Computed gap between filled and empty levels, defect formation energy and maximum shift of a host atom across point defects in crystals that contain zinc

The table below lists the gap between filled and empty levels, defect formation energy and maximum shift of a host atom of 13 point defects in crystals that contain zinc. I calculate all values with r2SCAN+rVV10 in the unnamed code.

```
crystal,crystal structure,defect,gap between filled and empty levels (eV),defect formation energy (eV),max. shift of a host atom (Å)
Zn3Hg2Se5,R3m,"Se-on-Hg antisite (site 2 of 2), cell of 30 atoms",0.887,1.427,1.311
MgZn3Cd2O6,Cm,"O interstitial, cell of 37 atoms",1.083,0.706,0.814
ZnHgSeS,P3m1,"Zn vacancy (next to 3 S and 1 Se), cell of 31 atoms",0.000,3.377,0.171
ZnCdTeSe,Cm,"Cd-on-Te antisite (site 2 of 3), cell of 24 atoms",0.000,3.009,0.802
Mg2ZnCdO4,P4/mmm,"O vacancy (next to 2 Cd and 4 Mg), cell of 31 atoms",1.759,4.593,0.647
Zn4SeS3,P3m1,"S vacancy (site 1 of 3), cell of 31 atoms",1.597,4.401,0.583
Ba3Nb2ZnO9,P-3m1,"Nb vacancy, cell of 29 atoms",0.000,16.965,0.310
Zn2SiO4,I-42d,"Si interstitial, cell of 29 atoms",1.738,4.536,1.301
ScZn3GaO6,R3m,"O vacancy (site 1 of 6), cell of 32 atoms",2.365,4.606,0.134
ZnO,P4_2/mnm,"O vacancy, +3% biaxial strain in the (001) plane, cell of 31 atoms",1.907,4.300,0.241
Zn2SeS,P3m1,"Se-on-S antisite (site 2 of 3), cell of 48 atoms",2.071,0.388,0.102
MgZn2Te3,Imm2,"Te vacancy (next to 2 Mg and 2 Zn), cell of 29 atoms",1.987,3.481,0.936
ScZn3AlO6,R3m,"Al-on-Zn antisite (site 2 of 3), cell of 33 atoms",0.000,-2.016,0.227
```

The Nb vacancy in Ba3Nb2ZnO9 has the highest defect formation energy in the table, 16.965 eV, and the Al-on-Zn antisite in ScZn3AlO6 the lowest, -2.016 eV. Here the gap between filled and empty levels and the defect formation energy seem unrelated, at least in any way the table makes clear.